## Exercise: comparing formation energy and volume per atom across crystals of space group P2/m

Let us work through a set of 20 crystals of space group P2/m. Their formation energy and volume per atom were calculated with MACE at the MACE-MPA-0 level and are listed below. The mean atomic mass listed here follows from the formula and does not depend on the calculations.

| crystal | formation energy (eV/atom) | volume per atom (Å³) | mean atomic mass (u) |
|---|---|---|---|
| ZrHfTi2O8 | -3.226 | 10.3 | 41.12 |
| Ti3NbO8 | -3.042 | 11.1 | 30.37 |
| ZrTiGe2O8 | -2.509 | 10.9 | 34.36 |
| HfGeSn2O8 | -2.244 | 11.9 | 51.38 |
| ScInCu2O4 | -1.867 | 13.8 | 43.86 |
| ZrTi2N3 | -1.704 | 10.6 | 38.16 |
| LuSc2InN4 | -1.404 | 12.2 | 54.47 |
| HfTiV2N4 | -1.378 | 9.6 | 48.03 |
| Sc2AlInN4 | -1.129 | 11.2 | 35.97 |
| ZrTiCr2N4 | -1.019 | 9.7 | 37.39 |
| NaCr2S4 | -0.782 | 20.1 | 36.46 |
| Pb8TeSe6S | -0.544 | 30.5 | 143.19 |
| ZrPtAs2Cl2 | -0.515 | 23.1 | 84.51 |
| Cr3RuAs4 | -0.167 | 16.4 | 69.59 |
| Fe5Co2NiPt2 | -0.075 | 12.7 | 84.59 |
| In4Ni7Au | -0.073 | 14.5 | 88.93 |
| ZrNb2Re | -0.068 | 18.1 | 115.81 |
| Fe2CoPt | -0.053 | 12.9 | 91.43 |
| SnPbP2 | 0.044 | 27.0 | 96.96 |
| MnFe3 | 0.053 | 11.4 | 55.62 |

There is a clear tendency here: where the mean atomic mass is higher, the volume per atom is usually larger too. A departure from this is found for MnFe3 and NaCr2S4. Although the mean atomic mass of MnFe3 is higher (55.62 u versus 36.46 u), its volume per atom is smaller (11.4 Å³ versus 20.1 Å³). The mean volume per atom is 10.4 Å³ for the 6 crystals that contain titanium and 16.8 Å³ for those that do not. The mean atomic mass alone does not settle the volume per atom. For ZrPtAs2Cl2 and Fe5Co2NiPt2, the mean atomic mass is 84.51 u and 84.59 u, nearly equal, but the volume per atom is 23.1 Å³ and 12.7 Å³. The volume per atom ranges from 9.6 Å³ for HfTiV2N4 up to 30.5 Å³ for Pb8TeSe6S.